Using CP2K at the PBE+D4 level, we obtained the density, volume per atom and band gap of 11 crystals that contain cadmium, as listed below. Only the mean atomic mass is derived from the formula, not from the calculations.

```
crystal	density (g/cm³)	volume per atom (Å³)	mean atomic mass (u)	band gap (eV)
Cd6Se5S (P3m1)	5.357	28.453	92	0.607
CaCdF4 (R-3m)	4.568	13.844	38	4.225
Zn2CdSe3 (I-4m2)	5.388	24.660	80	0.894
Zn3CdHgTe5 (Cm)	6.144	31.004	115	0.526
Cd4SeS3 (P-43m)	4.914	26.392	78	0.887
CaCdI4 (P2/m)	4.875	37.477	110	2.292
CdCu2 (P6_3/mmc)	9.145	14.496	80	0.000
SrCd2As2 (P-3m1)	5.965	25.738	92	0.181
CdSe (rock salt)	6.909	23.000	96	0.000
ZnCdO2 (P4/mmm)	7.340	11.865	52	0.000
CdSe (WC type)	6.683	23.777	96	0.000
```

With few exceptions, the band gap is smaller where the density is higher. Exceptions do occur. Zn2CdSe3 has a higher density than Cd6Se5S (5.388 g/cm³ against 5.357 g/cm³), yet its band gap is larger (0.894 eV against 0.607 eV).